The band gaps shown here for 6 crystals that contain oxygen were obtained by calculation, with PBEsol as the method and FLEUR as the program. The crystal structures were relaxed beforehand with PBE. The mean atomic mass comes straight from the formula and is not an outcome of the calculations.

| crystal | mean atomic mass (u) | band gap (eV) |
|---|---|---|
| TaNiO4 (Cmmm) | 51 | 0.000 |
| Li6TeO6 (R-3) | 20 | 3.173 |
| PbTiO3 (Amm2) | 61 | 2.154 |
| YGa2InO6 (R3) | 44 | 2.119 |
| HfSn3O8 (Pmmm) | 55 | 1.262 |
| ScBiO3 (R3m) | 60 | 2.763 |

No crystal in the table exceeds Li6TeO6 in band gap, which reaches 3.173 eV there, and none falls below TaNiO4, at 0.000 eV. The band gap and the mean atomic mass do not appear to be connected in any evident way here.